Below you'll find the density and mean nearest-neighbour distance of 18 crystals of space group P4/mmm that contain oxygen. Everything was calculated in GPAW 26.7.0 at the r2SCAN level.

| crystal | density (g/cm³) | mean nearest-neighbour distance (Å) |
|---|---|---|
| Ca2ZrTiO6 | 4.138 | 2.1263 |
| BaTiSO2 | 5.089 | 2.2965 |
| MgCuO2 | 5.357 | 2.0920 |
| K2ZrWO6 | 5.645 | 2.1251 |
| LiInO | 5.694 | 2.1581 |
| WSO2 | 6.082 | 2.0094 |
| LaTiTeO2 | 6.157 | 2.3798 |
| TaO2F | 6.386 | 1.9528 |
| Ba2VInO6 | 6.487 | 2.1377 |
| BaFe2SnO6 | 6.517 | 2.0920 |
| K3TaBi2O9 | 6.862 | 2.2015 |
| Ba2LuCu3O6 | 6.942 | 2.0742 |
| Ba2TaPO6 | 7.041 | 2.1597 |
| HfSiO4 | 7.927 | 2.0627 |
| VInPb2O6 | 8.614 | 2.1038 |
| BaTaNO2 | 8.730 | 2.2237 |
| HfGeO4 | 8.750 | 2.1130 |
| HfSnO4 | 9.232 | 2.1922 |

Sorting by density doesn't put mean nearest-neighbour distance in any recognisable order here. Look at HfSiO4 2.0627 Å, HfGeO4 2.1130 Å, HfSnO4 2.1922 Å. Only one element changes, going down the group, and mean nearest-neighbour distance goes up steadily. LaTiTeO2 has the largest mean nearest-neighbour distance here, 2.3798 Å. At the other end is TaO2F, with 1.9528 Å.